## Calculated band gap, density of states near the Fermi level and mean nearest-neighbour distance of crystals that contain iodine

The values in the table below are the band gap, density of states near the Fermi level and mean nearest-neighbour distance of 11 crystals that contain iodine, calculated with PBE using VASP. The mean atomic mass is listed only for reference, since it follows from the formula rather than from the calculations.

```
crystal             band gap (eV)  DOS within 0.2 eV of the Fermi level (states/eV per atom)  mean atomic mass (u)  mean nearest-neighbour distance (Å)
Cs2LiGaI6 (P4/mmm)            0.0                                                      0.241                110.39                                 3.10
RbSe4I (F-43m)                0.0                                                      1.680                 88.04                                 3.06
La2Ir2I (P6_3/mmc)            0.0                                                      0.715                157.83                                 2.98
SnSb2P2I2 (R3m)               0.0                                                      0.607                 96.85                                 2.89
NaPb2Se6I (Fm-3m)             0.0                                                      0.742                103.81                                 2.87
CaPI (Fmmm)                   0.0                                                      0.667                 65.98                                 2.75
MgCuPI (Pmm2)                 0.0                                                      0.498                 61.43                                 2.47
MnCoPI (P3m1)                 0.0                                                      0.661                 67.94                                 2.40
Ni2PI (Cm)                    0.0                                                      0.666                 68.81                                 2.32
ScCu2IN2 (I-4m2)              0.0                                                      0.326                 54.49                                 2.19
ScV2IN2 (P-6m2)               0.0                                                      0.756                 50.29                                 2.16
```

No crystal in the table has a mean nearest-neighbour distance above that of Cs2LiGaI6, which is 3.10 Å, or below that of ScV2IN2, which is 2.16 Å. The mean nearest-neighbour distance follows the mean atomic mass fairly well, in the sense that crystals whose mean atomic mass is higher mostly have a larger mean nearest-neighbour distance too. An example that does not follow the pattern is NaPb2Se6I, whose mean atomic mass of 103.81 u exceeds the 88.04 u of RbSe4I, while the mean nearest-neighbour distance of NaPb2Se6I (2.87 Å) is smaller than that of RbSe4I (3.06 Å). Ni2PI is likewise out of line when set next to CaPI. It has the higher mean atomic mass of the two (68.81 u, against 65.98 u for CaPI), while its mean nearest-neighbour distance of 2.32 Å is smaller than the 2.75 Å found for CaPI.